Using ABINIT 10.8.3 with LDA, we computed the minimum direct gaps of 11 crystals that contain aluminium, and the table reports the results. Unlike the other columns, the mean atomic mass is fixed by the formula and was not calculated.

| crystal | structure | mean atomic mass (u) | minimum direct gap (eV) |
|---|---|---|---|
| NaAlH2CO5 | Imma | 14.40 | 5.163 |
| AlBN2 | P-4m2 | 16.45 | 3.026 |
| AlBN2 | P-6m2 | 16.45 | 2.406 |
| Ca2TaAlO6 | I4/m | 38.41 | 4.115 |
| AlGa2P3 | P3m1 | 43.23 | 1.924 |
| ScAlIn2N4 | Cmmm | 44.70 | 1.247 |
| Al2GaInP4 | Pm | 45.30 | 1.276 |
| AlInP2 | P-4m2 | 50.94 | 1.658 |
| AlGa2As3 | P3m1 | 65.20 | 0.781 |
| AlGa2Sb3 | P3m1 | 88.62 | 0.297 |
| AlIn2Sb3 | P3m1 | 103.65 | 0.232 |

The minimum direct gap ranges from 0.232 eV for AlIn2Sb3 to 5.163 eV for NaAlH2CO5. The mean atomic mass and the minimum direct gap broadly move in opposite directions: a higher mean atomic mass usually goes with a smaller minimum direct gap. AlInP2 runs against this trend. Its mean atomic mass is higher than that of ScAlIn2N4 (50.94 u against 44.70 u), yet its minimum direct gap is larger (1.658 eV against 1.247 eV). For AlGa2P3 1.924 eV, AlGa2As3 0.781 eV, AlGa2Sb3 0.297 eV, which varies one element down a group of the periodic table, each step lowers the minimum direct gap.